Here we look at 11 crystals of space group P4/nmm. Their density and volume per atom were calculated with PBE, using VASP, and are collected in the table. Unlike the other columns, the mean atomic mass comes straight from the formula and not from the calculations. With PBE, calculated volumes usually come out a little too large, so the densities come out a little too low.

| crystal | density (g/cm³) | mean atomic mass (u) | volume per atom (Å³) |
|---|---|---|---|
| ZnSiCl | 3.58 | 42.97 | 19.9 |
| BeGaN | 4.18 | 30.91 | 12.3 |
| NbCrCl | 5.23 | 60.12 | 19.1 |
| InH | 5.78 | 57.91 | 16.6 |
| CsRh2 | 6.13 | 112.91 | 30.6 |
| NbC2 | 6.70 | 38.98 | 9.7 |
| NaTa | 6.89 | 101.97 | 24.6 |
| SnPb2O3 | 7.42 | 96.85 | 21.7 |
| GaMo | 8.84 | 82.84 | 15.6 |
| PrW2I2 | 10.74 | 152.48 | 23.6 |
| LuTa2Ag | 13.06 | 161.19 | 20.5 |

Of the crystals in the table, LuTa2Ag has the highest density, 13.06 g/cm³, and ZnSiCl the lowest, 3.58 g/cm³. If we order the crystals by mean atomic mass, the density mostly increases along the list as well. A case that runs against it is NbCrCl, whose mean atomic mass of 60.12 u exceeds the 38.98 u of NbC2, while its density of 5.23 g/cm³ is lower than the value for NbC2, 6.70 g/cm³. The lower density of NbCrCl comes from its volume per atom of 19.1 Å³, against 9.7 Å³ for NbC2. This holds even though its atoms are heavier on average.